Below we give the maximum atomic spin moment and band gap on the k-point mesh for 15 crystals of three elements, as calculated with r2SCAN in VASP. A preceding relaxation with PBE+U provides the crystal structures used here. Gaps under 0.1 eV are given as zero. The mean atomic mass column reflects the composition only and is not a result of the calculations.

```
crystal              max. spin moment of an atom (μB)  mean atomic mass (u)  gap on the k-point mesh (eV)
Ni3AgO4 (Fm-3m)                                   0.5                 43.49                           0.0
SrV3O8 (P2_1/m)                                   0.9                 30.70                           1.0
VCu4O4 (P-1)                                      1.1                 41.01                           0.3
K2V4O9 (C2/m)                                     1.1                 28.40                           0.0
Cs2Ni2O3 (P2_1/c)                                 1.3                 61.60                           0.6
Na2CrF6 (P-3)                                     2.0                 23.55                           0.6
Cs2Co2O3 (Pnma)                                   2.4                 61.67                           1.2
K5Cr8O16 (P-1)                                    2.8                 29.91                           0.0
Rb3Co2F9 (P6_3/mmc)                               3.2                 38.95                           0.9
Li2Fe2O3 (P4_32_12)                               3.5                 24.80                           0.8
Fe3PF12 (I4/mmm)                                  4.0                 26.66                           0.0
K2Mn3O4 (C2/c)                                    4.4                 34.11                           0.9
MnCu2F6 (P2_1/c)                                  4.5                 32.89                           0.0
MnCuF4 (Cmmm)                                     4.5                 32.41                           0.0
MnNi7O12 (Im-3)                                   4.6                 32.89                           0.0
```

The entries do not reveal a consistent dependence of the maximum atomic spin moment on the band gap on the k-point mesh.